### Computed degree of spin polarisation near the Fermi level and lattice parameter a for crystals of space group Fmm2 that contain boron

This table brings together 7 crystals of space group Fmm2 that contain boron and reports their degree of spin polarisation near the Fermi level and lattice parameter a, which we compute with PBE in GPAW. Some of these crystals exist only on paper, and calculations of this kind do not show whether all of them can be made.

```
crystal    degree of spin polarisation (%)  a (Å)
CoNi2PtB2                               10  4.419
Fe2NiPtB2                               30  4.393
Fe2NiPdB2                               29  4.373
Fe2NiRuB2                               30  4.345
MnFe2NiB2                                9  4.251
FeCoNi2B2                               38  4.210
MnCoNi2B2                                0  4.201
```

We find no clear connection between the degree of spin polarisation near the Fermi level and the lattice parameter a among these crystals.